We calculate the Fermi velocity, density, Debye temperature and Poisson's ratio of 7 crystals that contain germanium with PBEsol, using VASP, and collect the values in the table below.

```
crystal           mean Fermi velocity (×10⁵ m/s)  density (g/cm³)  elastic Debye temperature (K)  Poisson's ratio
VSiGe (I4mm)                               4.882            6.270                         622.94             0.19
CuAgGe2 (P-3m1)                            9.233            7.711                         247.96             0.36
ZrHfGe2 (P4/mmm)                           4.225            8.805                         297.65             0.32
TiTaGe2 (Amm2)                             5.795            9.631                         296.80             0.36
ZnCoRuGe (F-43m)                           5.419           10.021                         419.36             0.33
TaGe (rock salt)                           5.992           11.984                         301.90             0.32
W2SiGe (P-6m2)                             4.685           12.832                         403.39             0.28
```

The highest Debye temperature belongs to VSiGe (622.94 K), the lowest to CuAgGe2 (247.96 K). The table shows a tendency for the Debye temperature to decrease as the Poisson's ratio increases. ZnCoRuGe departs from this tendency: its Poisson's ratio is higher than that of ZrHfGe2 (0.33 against 0.32), yet its Debye temperature is higher (419.36 K against 297.65 K).